This table gives the Fermi velocity, degree of spin polarisation near the Fermi level and density of states near the Fermi level of 10 crystals that contain copper. The values come from revPBE calculations run in SIESTA. The structures used here come from an earlier relaxation with PBEsol. Unlike the other columns, the mean atomic mass is fixed by the formula.

```
crystal	structure	mean atomic mass (u)	mean Fermi velocity (×10⁵ m/s)	degree of spin polarisation (%)	DOS within 0.2 eV of the Fermi level (states/eV per atom)
CoCuPt2	P2/m	128	2.9	68	1.2
CoCuAg2	P2/m	85	3.1	69	0.9
CoCu2	CdI2 type	62	4.0	56	0.7
NiCu	C2/m	61	2.4	44	1.0
CoCuAgMo	F-43m	82	2.0	62	1.0
Ni3Cu	I4/mmm	60	2.2	69	1.2
CoNi2Cu	P2/m	60	2.4	73	1.3
CoCu2	I4/mmm	62	3.8	61	0.8
In2CoCu	P-6m2	88	3.6	26	0.6
CoCuPt2	Pmmm	128	3.5	58	0.9
```

In most cases, the crystal with the higher degree of spin polarisation near the Fermi level also has the higher density of states near the Fermi level. Some pairs break this pattern. CoCu2 (I4/mmm) and NiCu go against this tendency. CoCu2 (I4/mmm) has the higher degree of spin polarisation near the Fermi level of the two (61 % against 44 %). Yet its density of states near the Fermi level is lower (0.8 states/eV per atom against 1.0 states/eV per atom).